**Crystals of space group Pm that contain tin compared by lattice parameter b, volume per atom and maximum zone-centre phonon frequency without LO shift**

Using the unnamed code at the r2SCAN level, we computed the lattice parameter b, volume per atom and maximum zone-centre phonon frequency without LO shift of 7 crystals of space group Pm that contain tin. The table collects these results.

```
crystal     b (Å)  volume per atom (Å³)  max. phonon at Γ, no LO shift (cm⁻¹)
WSnO5        3.77                13.509                                   898
Si2GeSn      4.09                24.181                                   459
YMgGaSnN4    3.44                14.238                                   659
Si7SnC8      3.13                10.983                                   927
MgScGaSnN4   3.37                13.379                                   691
Si3Ge2SnN8   3.04                11.878                                  1047
Si7Sn        3.92                21.730                                   503
```

Crystals with a higher maximum zone-centre phonon frequency without LO shift mostly have a smaller volume per atom, although this is a tendency rather than a strict rule. Compare WSnO5 with MgScGaSnN4. Although WSnO5 has the higher maximum zone-centre phonon frequency without LO shift of the two (898 cm⁻¹ against 691 cm⁻¹), its volume per atom of 13.509 Å³ is larger than the 13.379 Å³ of MgScGaSnN4. The maximum zone-centre phonon frequency without LO shift ranges from 459 cm⁻¹ for Si2GeSn to 1047 cm⁻¹ for Si3Ge2SnN8.